The table lists the energy above the bulk and mean nearest-neighbour distance of 13 sheets that contain selenium. All values were calculated with PET-OMat-S+D3(BJ) in UPET 0.3.1.

| crystal | form | energy above the bulk (J/m²) | mean nearest-neighbour distance (Å) |
|---|---|---|---|
| Ga4Te2SeS | 3 layers | 0.305 | 2.4740 |
| In2SeS | single layer | 0.310 | 2.6014 |
| In2TeSe | 2 layers | 0.312 | 2.7287 |
| GeSn3Se4S4 | single layer | 0.333 | 2.5617 |
| YBiSe2S | single layer | 0.362 | 2.7905 |
| Zr3HfSe8 | 2 layers | 0.371 | 2.5927 |
| InBiSe3 | single layer | 0.372 | 2.7718 |
| Zr2Se3S3 | 2 layers | 0.385 | 2.4170 |
| BiSbTe2Se | 2 layers | 0.398 | 3.0100 |
| HfSe2 | 4 layers | 0.446 | 2.6690 |
| ZrSe2 | 3 layers | 0.475 | 2.6881 |
| WSe2 | single layer | 0.544 | 2.5525 |
| Pt3Se5S | 3 layers | 0.733 | 2.4709 |

Of the crystals listed, BiSbTe2Se has the largest mean nearest-neighbour distance, at 3.0100 Å. The smallest mean nearest-neighbour distance belongs to Zr2Se3S3, at 2.4170 Å. The mean nearest-neighbour distance and the energy above the bulk do not appear to be related in any clear way in these data.